The table below lists the formation energy and volume per atom of 11 crystals that contain chromium, calculated with PBE in VASP 6.6.1. The mean atomic mass is not a calculated result. It follows directly from the formula.

| crystal | formation energy (eV/atom) | mean atomic mass (u) | volume per atom (Å³) |
|---|---|---|---|
| CrFe2As6 (P2/m) | −0.203 | 68.1 | 15.92 |
| Cr8Ni12Sn3B6 (Fm-3m) | −0.089 | 53.1 | 10.94 |
| CrMoN (P4/nmm) | −0.267 | 54.0 | 10.72 |
| CrRuO3 (R3c) | −1.342 | 40.2 | 10.15 |
| Y8CrIn3 (P6_3mc) | −0.252 | 92.3 | 28.00 |
| TaCr3FeW (P-3m1) | −0.046 | 96.1 | 13.22 |
| CrFeO3 (R-3) | −1.638 | 31.2 | 10.02 |
| Mn3Cr3Ni16Si7 (P1) | −0.397 | 50.2 | 11.70 |
| V9CrGa4Fe2 (Pm) | −0.194 | 56.3 | 13.04 |
| Dy2CrC2 (P4_2/mnm) | −0.243 | 80.2 | 15.06 |
| CrCo6Ge6 (P6/mmm) | −0.153 | 64.7 | 12.97 |

Compare the volume per atom and mean atomic mass columns: a larger volume per atom tends to go with a higher mean atomic mass. An exception is CrFe2As6: its volume per atom is larger than that of TaCr3FeW (15.92 Å³ against 13.22 Å³), yet its mean atomic mass is lower (68.1 u against 96.1 u). Compare TaCr3FeW and CrCo6Ge6: the volume per atom is almost equal (13.22 Å³ against 12.97 Å³), while the mean atomic mass is 96.1 u against 64.7 u.